This table lists the electronic permittivity, birefringence and band gap of 18 crystals that contain oxygen, calculated with PBEsol in VASP 6.6.1.

| crystal | electronic relative permittivity | birefringence, extraordinary less ordinary index | band gap (eV) |
|---|---|---|---|
| CaSb2O6 (P-31m) | 3.61 | -0.1900 | 2.814 |
| ZrHf2TiO8 (I-42m) | 5.59 | -0.1325 | 3.349 |
| ZrHf3O8 (P-42m) | 5.25 | -0.1100 | 4.357 |
| KNa3Te2O6 (P-3) | 3.24 | -0.1098 | 3.478 |
| Y2O3 (R-3c) | 4.22 | -0.0587 | 4.401 |
| CaSO4 (I4_1/a) | 3.01 | -0.0162 | 6.091 |
| Ca2ZrHfO6 (Fm-3m) | 4.58 | 0.0000 | 3.439 |
| Li8Te3O (Pm-3m) | 5.10 | 0.0000 | 1.421 |
| K2O (antifluorite) | 3.20 | 0.0000 | 1.847 |
| Ca4SO3 (Pm-3m) | 4.40 | 0.0000 | 2.749 |
| Al2O3 (P3_121) | 2.79 | 0.0060 | 3.558 |
| GaBiTeO6 (P312) | 5.17 | 0.0119 | 2.175 |
| SrHfO3 (I4/mcm) | 4.44 | 0.0329 | 4.073 |
| Li2TaPO6 (R3) | 4.66 | 0.0369 | 3.667 |
| MgMoO4 (I4_1/amd) | 3.59 | 0.0465 | 3.679 |
| HfSiO4 (I4_1/amd) | 3.97 | 0.0575 | 5.324 |
| KScO2 (I4_1/amd) | 4.34 | 0.0657 | 2.582 |
| ZrGeO4 (P-42_1m) | 4.98 | 0.1230 | 2.514 |

At 0.1230, the birefringence of ZrGeO4 is the highest birefringence here. The lowest birefringence is that of CaSb2O6, at -0.1900. Sorting by band gap doesn't bring the birefringence into any clear order here.